## Sheets that contain sulfur: calculated minimum direct gap and mean nearest-neighbour distance

For 11 sheets that contain sulfur, the minimum direct gap and mean nearest-neighbour distance were determined by calculation. The method was PBE and the code was CP2K.

| crystal | minimum direct gap (eV) | mean nearest-neighbour distance (Å) |
|---|---|---|
| InSbS3 | 1.5 | 2.67 |
| ScGe2SbS5 | 0.9 | 2.65 |
| In4Se3S | 1.5 | 2.64 |
| Zr2TiSe3S3 | 0.7 | 2.53 |
| Pt2SnTeSe3S2 | 1.4 | 2.51 |
| W2MoSe3S3 | 1.6 | 2.46 |
| Ga4Se3S | 1.9 | 2.44 |
| Pt2SeS3 | 1.7 | 2.42 |
| Al4Se3S | 2.2 | 2.42 |
| Al3GaIn2S9 | 1.8 | 2.37 |
| AlPS4 | 2.1 | 2.11 |

A larger minimum direct gap is, for the most part, accompanied by a smaller mean nearest-neighbour distance. One exception is InSbS3 relative to Zr2TiSe3S3. The minimum direct gap is 1.5 eV for InSbS3 and 0.7 eV for Zr2TiSe3S3, but the mean nearest-neighbour distance of InSbS3, 2.67 Å, is larger than the 2.53 Å of Zr2TiSe3S3. Al4Se3S shows the largest minimum direct gap of the set (2.2 eV). At the other end lies Zr2TiSe3S3, with 0.7 eV. Averaged over the 3 crystals that contain aluminium, the minimum direct gap is 2.0 eV. For the other crystals the mean is 1.4 eV.